## Results for crystals that contain aluminium: maximum zone-centre phonon frequency without LO shift, minimum optical phonon frequency and volume per atom

The table below lists the maximum zone-centre phonon frequency without LO shift, minimum optical phonon frequency and volume per atom I have calculated so far for 10 crystals that contain aluminium, using PET-OMat-S+D3(BJ) in UPET.

| crystal | structure | max. phonon at Γ, no LO shift (cm⁻¹) | min. optical phonon at Γ (cm⁻¹) | volume per atom (Å³) |
|---|---|---|---|---|
| Y2Al3B3N8 | Pm | 1110.9 | -387.7 | 10.179 |
| ScAlInN3 | Imm2 | 599.9 | -124.9 | 10.796 |
| YScAl2N4 | P4mm | 805.6 | -220.3 | 10.908 |
| Sc3Al2GaN6 | Amm2 | 809.0 | -188.1 | 11.798 |
| Al6PN5 | P-6m2 | 1008.4 | -472.8 | 16.618 |
| AlB5P6 | Amm2 | 1026.5 | -195.4 | 16.784 |
| Al8Se5S3 | P3m1 | 469.1 | 16.1 | 23.262 |
| AlSe | C2/m | 458.7 | 104.7 | 25.602 |
| Al2SbAs | R3m | 364.1 | 53.0 | 25.875 |
| AlIn2As3 | Imm2 | 341.7 | 50.5 | 26.421 |

Broadly, a crystal with a higher minimum optical phonon frequency has a lower maximum zone-centre phonon frequency without LO shift in these results. I note an exception in AlSe compared with AlIn2As3: its minimum optical phonon frequency is higher (104.7 cm⁻¹ versus 50.5 cm⁻¹), while its maximum zone-centre phonon frequency without LO shift is higher (458.7 cm⁻¹ versus 341.7 cm⁻¹). Averaged over the 5 crystals that contain nitrogen, the minimum optical phonon frequency is -278.8 cm⁻¹. For the rest it is 5.8 cm⁻¹.

Where a frequency in the phonon table is negative, it is really an imaginary frequency, and I read it as a sign that the structure is not stable in this form.